**Table: mean nearest-neighbour distance and band gap of crystals that contain bromine**

This table collects calculated mean nearest-neighbour distance and band gap for 12 crystals that contain bromine. The calculations used PBE and were carried out in GPAW.

\begin{tabular}{lrr}
\hline
crystal & mean nearest-neighbour distance (Å) & band gap (eV) \\
\hline
Sr2Ca2AsPBr2 (I4/mmm) & 3.032 & 0.000 \\
Y2HgP2Br2 (R3m) & 2.715 & 0.000 \\
Cs2GaAgBr6 (Fm-3m) & 2.894 & 0.000 \\
K2OsI5Br (I4mm) & 2.939 & 0.000 \\
Rb2InAuBr6 (Fm-3m) & 2.994 & 0.000 \\
CuHgSBr (Pmma) & 2.410 & 0.453 \\
KAgPdBr4 (Pmmm) & 2.705 & 0.768 \\
MnH4Br2O2 (C2/m) & 1.424 & 1.860 \\
LiAgBrCl (P3m1) & 2.532 & 2.091 \\
Cs2Cd2Br3Cl3 (P-6m2) & 2.952 & 3.145 \\
Sr2Bi2BrClO4 (Amm2) & 2.506 & 3.263 \\
KLaBr2Cl2 (R3m) & 3.000 & 3.623 \\
\hline
\end{tabular}

Sorting by mean nearest-neighbour distance does not produce any recognizable order in the band gap. Measured band gaps are usually larger than those calculated with PBE. These calculations do not establish that every crystal listed can be made. Some are known only on paper.